## Crystals that contain titanium and their calculated band gaps

This table gives the band gaps of 10 crystals that contain titanium as calculated with SCAN in VASP. The structures used here had been relaxed beforehand with a different method, PBEsol. The mean atomic mass in the table is not a calculated result but follows directly from the formula.

<table>
<tr><th>crystal</th><th>structure</th><th>band gap (eV)</th><th>mean atomic mass (u)</th></tr>
<tr><td>TiSnO4</td><td>P6_3mc</td><td>4.41</td><td>38.43</td></tr>
<tr><td>Ca2ZrTiO6</td><td>P4mm</td><td>3.49</td><td>31.52</td></tr>
<tr><td>BaTiO3</td><td>R3m</td><td>2.72</td><td>46.64</td></tr>
<tr><td>NaTiSnBiO6</td><td>R3</td><td>2.59</td><td>49.45</td></tr>
<tr><td>TiGeC2</td><td>P6_3mc</td><td>1.62</td><td>36.13</td></tr>
<tr><td>TiTaC2</td><td>P6_3mc</td><td>0.00</td><td>63.21</td></tr>
<tr><td>TiZn</td><td>CsCl type</td><td>0.00</td><td>56.62</td></tr>
<tr><td>TiTa3C4</td><td>Pm-3m</td><td>0.00</td><td>79.85</td></tr>
<tr><td>TiTa2W</td><td>C2/c</td><td>0.00</td><td>148.40</td></tr>
<tr><td>TiAlCo2</td><td>P4/mmm</td><td>0.00</td><td>48.18</td></tr>
</table>

As a rule, where the band gap is larger, the mean atomic mass is lower. BaTiO3 and TiGeC2 go against this tendency: BaTiO3 has the larger band gap (2.72 eV against 1.62 eV), yet its mean atomic mass is higher, 46.64 u against 36.13 u.